Calculations with LDA in GPAW supply the volume per atom and minimum direct gap of the 12 crystals of space group I-4 shown below.

| crystal | volume per atom (Å³) | minimum direct gap (eV) |
|---|---|---|
| Hg2GeSe4 | 25.080 | 0.3 |
| LiIn2AgSe4 | 25.527 | 0.7 |
| LiIn2AgTe4 | 31.243 | 0.8 |
| GaCu2BSe4 | 18.479 | 1.0 |
| TiHg2Se4 | 25.361 | 1.1 |
| Ga2CdTe4 | 30.127 | 1.1 |
| LiIn2AgS4 | 22.288 | 1.2 |
| HgAl2Se4 | 24.420 | 1.5 |
| LiAl2AgSe4 | 22.725 | 2.0 |
| YAl2InN4 | 12.845 | 2.3 |
| ZrSi5N8 | 10.336 | 3.4 |
| SiO2 | 15.678 | 5.7 |

Crystals with a larger volume per atom tend, on the whole, to have a smaller minimum direct gap. An exception is found in Ga2CdTe4 and Hg2GeSe4. The volume per atom of Ga2CdTe4 is larger (30.127 Å³ against 25.080 Å³), but its minimum direct gap, at 1.1 eV, is larger than that of Hg2GeSe4, at 0.3 eV. Averaged over the 6 crystals that contain selenium, the minimum direct gap amounts to 1.1 eV. For the others, the average is 2.4 eV. As one element moves down its group, the minimum direct gap varies without a consistent direction: LiIn2AgS4 1.2 eV, LiIn2AgSe4 0.7 eV, LiIn2AgTe4 0.8 eV.